# Poisson's ratio, Young's modulus and elastic constant C12 of crystals of space group P3m1

The Poisson's ratio, Young's modulus and elastic constant C12 of 10 crystals of space group P3m1 follow. They were calculated with SevenNet 0.13.0, using SevenNet-l3i5.

<table>
<tr><th>crystal</th><th>Poisson's ratio</th><th>Young's modulus (GPa)</th><th>C12 (GPa)</th></tr>
<tr><td>HgPbTe2</td><td>0.43</td><td>9.7</td><td>18.49</td></tr>
<tr><td>MgZn2S3</td><td>0.33</td><td>66.3</td><td>47.03</td></tr>
<tr><td>Si3Ge2Sn</td><td>0.29</td><td>84.8</td><td>47.86</td></tr>
<tr><td>GaAuPdSn</td><td>0.45</td><td>23.8</td><td>79.78</td></tr>
<tr><td>InCuAu2</td><td>0.45</td><td>29.8</td><td>82.41</td></tr>
<tr><td>MgGeN2</td><td>0.30</td><td>167.4</td><td>110.48</td></tr>
<tr><td>TiAl2W3C2</td><td>0.34</td><td>170.1</td><td>126.54</td></tr>
<tr><td>MgSiN2</td><td>0.32</td><td>176.1</td><td>145.09</td></tr>
<tr><td>ScGaInN3</td><td>0.38</td><td>136.8</td><td>159.31</td></tr>
<tr><td>TiTaN2</td><td>0.42</td><td>101.4</td><td>180.06</td></tr>
</table>

There is a positive tendency. Where the elastic constant C12 is higher, the Young's modulus is mostly higher too. Not every pair fits. For TiTaN2 the elastic constant C12 is 180.06 GPa and the Young's modulus is 101.4 GPa. For TiAl2W3C2 they are 126.54 GPa and 170.1 GPa. The Young's modulus of TiTaN2 is lower, although its elastic constant C12 is higher.

Likewise, the elastic constant C12 of GaAuPdSn, 79.78 GPa, is higher than that of MgZn2S3, 47.03 GPa. The Young's modulus of GaAuPdSn is lower, however: 23.8 GPa compared with 66.3 GPa. The Young's modulus ranges from 9.7 GPa for HgPbTe2 to 176.1 GPa for MgSiN2. The mean Young's modulus is 145.4 GPa for the 4 crystals that contain nitrogen, and 64.1 GPa for the rest.